This table collects 8 crystals that contain lead together with their density, formation energy and minimum optical phonon frequency. The values come from calculations with SevenNet-l3i5, run in SevenNet 0.13.0. The mean atomic mass is worked out from the formula, not from the calculations.

```
crystal,density (g/cm³),mean atomic mass (u),formation energy (eV/atom),min. optical phonon at Γ (cm⁻¹)
SnPb3 (R3m),7.2,185.1,0.18,16
RuPb2O4 (I4/mmm),9.5,82.8,-0.95,-68
In2Pb3O6 (I4/mmm),8.6,86.1,-1.13,-138
SrZrTiPbO6 (F-43m),6.5,53.0,-2.75,-136
ScNbPb2O6 (Pmm2),7.5,64.8,-2.25,-76
Zn3PbTe2Se2 (Pm),5.7,102.1,-0.49,11
HfTi2Pb3O9 (P4/mmm),8.7,69.3,-2.36,-226
BaNb2Al2Pb3O12 (I4mm),7.7,59.5,-2.27,-104
```

Crystals with a higher minimum optical phonon frequency mostly have a higher formation energy as well. The trend is not followed by BaNb2Al2Pb3O12 and In2Pb3O6. The minimum optical phonon frequency of BaNb2Al2Pb3O12 is higher (−104 cm⁻¹, against −138 cm⁻¹ for In2Pb3O6), while the formation energy of BaNb2Al2Pb3O12, at −2.27 eV/atom, is lower than the −1.13 eV/atom of In2Pb3O6. The minimum optical phonon frequency is almost equal for In2Pb3O6 (−138 cm⁻¹) and SrZrTiPbO6 (−136 cm⁻¹). Their formation energy, however, differs clearly, with −1.13 eV/atom for In2Pb3O6 and −2.75 eV/atom for SrZrTiPbO6. Here is how to read a negative phonon frequency in this table: it is an imaginary frequency written with a minus sign. A structure with such a frequency is not stable in this form.